Table of densities of states near the Fermi level for crystals that contain zinc

Using FLEUR MaX-R8.1 with PBEsol, we calculated the densities of states near the Fermi level for 16 crystals that contain zinc. The table shows what came out. Before these calculations, the structures were relaxed with a different method, PBE. The column with the mean atomic mass needs no calculation, since the formula fixes it.

\begin{tabular}{lrrr}
\hline
crystal & structure & mean atomic mass (u) & DOS within 0.2 eV of the Fermi level (states/eV per atom) \\
\hline
Zn2Be & Amm2 & 47 & 0.195 \\
Zn3Pt3SnSb & Pmm2 & 128 & 0.302 \\
MnZnPd2 & Pmmm & 83 & 0.312 \\
ZnNi & P4/mmm & 62 & 0.312 \\
SrZnPdPb2 & I-4m2 & 135 & 0.375 \\
Zn2Al5 & C2/m & 38 & 0.379 \\
ZnAl & Pmma & 46 & 0.383 \\
Mg6ZnSn & P4/mmm & 41 & 0.418 \\
CaZnSn2 & P4/mmm & 86 & 0.477 \\
ZnCdTe2 & R-3m & 108 & 0.485 \\
Ca2ZnPt & Amm2 & 85 & 0.564 \\
ZnNi & CsCl type & 62 & 0.601 \\
Mn2ZnPd & P4/mmm & 70 & 0.626 \\
BaZn2 & Imma & 89 & 0.677 \\
ZnNi & R-3m & 62 & 0.768 \\
CeZnCu & Imm2 & 90 & 1.996 \\
\hline
\end{tabular}

The highest density of states near the Fermi level belongs to CeZnCu (1.996 states/eV per atom). The lowest density of states near the Fermi level belongs to Zn2Be (0.195 states/eV per atom). Knowing the density of states near the Fermi level of a crystal here tells us little about its mean atomic mass. With densities of states near the Fermi level of 0.375 states/eV per atom and 0.379 states/eV per atom, SrZnPdPb2 and Zn2Al5 are nearly alike in this respect, yet the mean atomic mass of SrZnPdPb2 is 135 u and that of Zn2Al5 is 38 u.